# Results for crystals of two elements, density, Debye temperature, shear modulus and Poisson's ratio

The table below lists the density, Debye temperature, shear modulus and Poisson's ratio of 11 crystals of two elements, all calculated with PET-OMat-S in UPET 0.3.1.

```
crystal  structure  density (g/cm³)  elastic Debye temperature (K)  shear modulus (GPa)  Poisson's ratio
NbP        WC type             6.34                         558.18                  116            0.239
Co4Ir         C2/m            12.12                         417.18                  100            0.255
FeN         I4/mmm             7.06                         668.13                  117            0.271
Ge3C         P-4m2             5.48                         382.44                   49            0.273
In2Ni       P4/mmm             7.90                         240.03                   30            0.319
LaRh5       P6/mmm            10.26                         309.05                   59            0.335
Co3Pd2       P-3m1            10.10                         354.26                   62            0.346
AgPt     NiAs type            15.32                         245.41                   53            0.348
Cu3Ru         Pmmm             9.69                         340.28                   54            0.353
Cr7W6         R-3m            13.60                         320.62                   71            0.368
Ta8Pt       I4/mmm            16.96                         236.36                   58            0.369
```

Ta8Pt has the highest density in the table at 16.96 g/cm³, while Ge3C has the lowest at 5.48 g/cm³. As a rough rule in this table, the Poisson's ratio is higher for crystals whose density is higher, although not every pair follows it. This does not hold for Co4Ir and In2Ni: the density of Co4Ir is higher (12.12 g/cm³ compared with 7.90 g/cm³), but its Poisson's ratio is lower, 0.255 against 0.319. LaRh5 versus Cu3Ru breaks the pattern too. Although LaRh5 is the one with the higher density (10.26 g/cm³, where Cu3Ru has 9.69 g/cm³), its Poisson's ratio is lower, with 0.335 for LaRh5 compared with 0.353 for Cu3Ru.